## Net spin moment per atom and work function for single layers

The table lists the net spin moment per atom and work function of 12 single layers, calculated with PBE in SIESTA 5.4.2.

| crystal | net moment per atom (μB) | work function (eV) |
|---|---|---|
| FeRhO4 | 0.4 | 7.16 |
| FePS3 | 0.8 | 5.17 |
| MnFeF4 | 1.5 | 4.86 |
| RuBr3 | 0.2 | 5.30 |
| CoPS3 | 0.0 | 4.71 |
| VMoSe4 | 0.1 | 5.55 |
| Cr3CoS4Br4 | 0.8 | 5.71 |
| CrFeO4 | 0.7 | 7.02 |
| CrPtSe4 | 0.4 | 5.57 |
| TiBr3 | 0.2 | 4.80 |
| FeCl2 | 1.3 | 5.46 |
| NbVS4 | 0.3 | 5.86 |

- The net spin moment per atom is largest for MnFeF4 and smallest for CoPS3, at 1.5 μB and 0.0 μB.
- Knowing the net spin moment per atom says little here about the work function.
- Of the crystals, 5 contain iron. Their mean net spin moment per atom is 0.9 μB, against 0.3 μB for the rest.